A computational survey of minimum direct gap, formation energy and elastic constant C13 in crystals that contain barium

I calculated the minimum direct gap, formation energy and elastic constant C13 of 16 crystals that contain barium with PBEsol in GPAW 26.7.0 and list the results in the table below.

\begin{tabular}{lrrr}
\hline
crystal & minimum direct gap (eV) & formation energy (eV/atom) & C13 (GPa) \\
\hline
BaCaF4 (R-3m) & 6.65 & -3.85 & 54.2 \\
Ba2CaF6 (P-3m1) & 6.54 & -3.85 & 50.8 \\
BaCdF4 (R-3m) & 4.34 & -2.94 & 66.4 \\
BaMgC2O6 (R-3m) & 4.17 & -2.22 & 42.9 \\
Ba2ZrHfO6 (P4/mmm) & 3.43 & -3.39 & 82.8 \\
BaZr2PbO6 (P4/mmm) & 3.43 & -2.94 & 86.0 \\
BaTiO3 (R3m) & 2.57 & -3.19 & 42.6 \\
BaPbS2 (R-3m) & 1.67 & -1.32 & 42.2 \\
BaHfS3 (P3m1) & 1.64 & -1.63 & 47.7 \\
BaMg2Sb2 (P-3m1) & 1.53 & -0.78 & 23.1 \\
Ba3GeSe4 (P4/mmm) & 1.24 & -1.47 & 13.2 \\
Ba2AsCl (R-3m) & 0.97 & -1.72 & 19.7 \\
BaTiSO2 (P4/mmm) & 0.81 & -2.45 & 40.5 \\
BaAg2S2 (P-3m1) & 0.79 & -0.90 & 43.0 \\
BaLiP (P-62m) & 0.67 & -0.88 & 30.0 \\
Ba3Si2 (P4\_32\_12) & 0.41 & -0.41 & 24.2 \\
\hline
\end{tabular}

Crystals with a larger minimum direct gap tend to have a higher elastic constant C13 as well. An exception: BaMg2Sb2 has a larger minimum direct gap than BaAg2S2 (1.53 eV against 0.79 eV), yet its elastic constant C13 of 23.1 GPa is lower than the 43.0 GPa of BaAg2S2. The 5 crystals that contain oxygen have a mean elastic constant C13 of 59.0 GPa, against 37.7 GPa for the rest.

I stress that calculations of this kind cannot tell whether every crystal here can be synthesised. Some are known only on paper.